## Summary of minimum direct gaps in crystals of space group P6_3mc

This table covers 7 crystals of space group P6_3mc. Their minimum direct gaps were calculated in GPAW at the PBEsol+SOC level. Structural relaxation was done separately, with PBEsol. The mean atomic mass column is taken from the formulas rather than computed.

```json
[
  {"crystal": "KSnSb", "mean atomic mass (u)": 93.19, "minimum direct gap (eV)": 0.2},
  {"crystal": "KSnAs", "mean atomic mass (u)": 77.58, "minimum direct gap (eV)": 0.4},
  {"crystal": "ZrSi2C3", "mean atomic mass (u)": 30.57, "minimum direct gap (eV)": 0.6},
  {"crystal": "KSnP", "mean atomic mass (u)": 62.93, "minimum direct gap (eV)": 0.9},
  {"crystal": "VGaC2", "mean atomic mass (u)": 36.17, "minimum direct gap (eV)": 0.9},
  {"crystal": "TaGaC2", "mean atomic mass (u)": 68.67, "minimum direct gap (eV)": 0.9},
  {"crystal": "TiSi2C3", "mean atomic mass (u)": 23.34, "minimum direct gap (eV)": 1.1}
]
```

Broadly, a larger minimum direct gap goes with a lower mean atomic mass in this set. KSnP runs against this trend: its minimum direct gap is larger than that of ZrSi2C3 (0.9 eV against 0.6 eV), yet its mean atomic mass, at 62.93 u, is higher than the 30.57 u of ZrSi2C3. Down the group, the minimum direct gap falls at every step: KSnP 0.9 eV, KSnAs 0.4 eV, KSnSb 0.2 eV. Mean minimum direct gap: 0.5 eV for the 3 crystals that contain potassium, 0.9 eV for the others.